### Results for point defects in crystals that contain tantalum: change in volume per atom and distance to the site's neighbours

We calculate the change in volume per atom and distance to the site's neighbours of 16 point defects in crystals that contain tantalum with PBE, using VASP 6.6.1, and collect the results in the table below.

| crystal | crystal structure | defect | change in volume (%) | mean distance to neighbours (Å) |
|---|---|---|---|---|
| Ba2ScTaO6 | Amm2 | Cl-doped, cell of 30 atoms | 3.37 | 2.5220 |
| TaNbAl6 | C2/m | 5.56% Ge | 0.10 | 2.8398 |
| YTaC2 | R-3m | N-doped, cell of 28 atoms | -0.41 | 2.3732 |
| Li2TaNbO6 | R3 | Pt-doped, cell of 40 atoms | 2.25 | 2.3023 |
| Ta | bcc | 3.12% Hf | 0.64 | 2.9256 |
| TaNbCo4 | P-3m1 | 16.7% Zr | 0.78 | 2.8515 |
| TaSiC2 | P6_3mc | Ga-doped, cell of 32 atoms | 1.16 | 2.0667 |
| HfTaSi | Amm2 | 12.5% Y | 1.35 | 2.9638 |
| TiTaNb2C4 | P2/m | 12.5% Hf | 0.70 | 2.2572 |
| Ta2NbC2 | R-3m | V-doped, cell of 35 atoms | -0.81 | 2.0734 |
| Ta2O5 | Pmmn | 10% F | 1.57 | 2.0961 |
| Ta3Ga2 | P4/mbm | Pb-doped, cell of 30 atoms | 2.10 | 2.8092 |
| Sr2TiTaO6 | P4/mmm | 25% Bi | 1.18 | 2.8599 |
| Ta3WN4 | P-6m2 | Bi-doped, cell of 32 atoms | 3.30 | 2.4076 |
| Ta3NbAs3P | C2 | W-doped, cell of 32 atoms | -0.53 | 2.5888 |
| Ta3Sn | Pm-3n | Ti-doped, cell of 32 atoms | -0.16 | 3.0938 |

- In this table the distance to the site's neighbours and the change in volume per atom show no clear relation.
- The change in volume per atom spans from -0.81 % for V-doped Ta2NbC2 to 3.37 % for Cl-doped Ba2ScTaO6.
- Close values of the distance to the site's neighbours (2.8398 Å for TaNbAl6 with 5.56% Ge, 2.8092 Å for Pb-doped Ta3Ga2) do not bring close values of the change in volume per atom, which are 0.10 % and 2.10 %.